The mean nearest-neighbour distance, density and formation energy of crystals of space group P4/mmm as calculated

Below are 9 crystals of space group P4/mmm with their mean nearest-neighbour distance, density and formation energy. All values are calculated, with SevenNet-l3i5 in SevenNet.

| crystal | mean nearest-neighbour distance (Å) | density (g/cm³) | formation energy (eV/atom) |
|---|---|---|---|
| AgRu | 2.69 | 11.03 | 0.674 |
| Al2Ni9Ge | 2.51 | 8.03 | -0.405 |
| InAuSe | 2.84 | 7.16 | 0.092 |
| ZrHfSn2O6 | 2.25 | 6.90 | -2.349 |
| Zr2GePbO6 | 2.25 | 6.36 | -2.164 |
| MnAl2Ni | 2.52 | 5.53 | -0.502 |
| SrCaTi2O6 | 2.11 | 4.42 | -3.114 |
| Mg2ScNbO6 | 2.09 | 3.64 | -2.368 |
| SrSiB12 | 1.87 | 2.82 | 0.003 |

No crystal here has a mean nearest-neighbour distance above that of InAuSe (2.84 Å) or below that of SrSiB12 (1.87 Å). I find that a larger mean nearest-neighbour distance usually goes with a higher density here. The tendency does not hold for MnAl2Ni and ZrHfSn2O6. The mean nearest-neighbour distance of MnAl2Ni is larger (2.52 Å against 2.25 Å), but its density (5.53 g/cm³) is lower than that of ZrHfSn2O6 (6.90 g/cm³).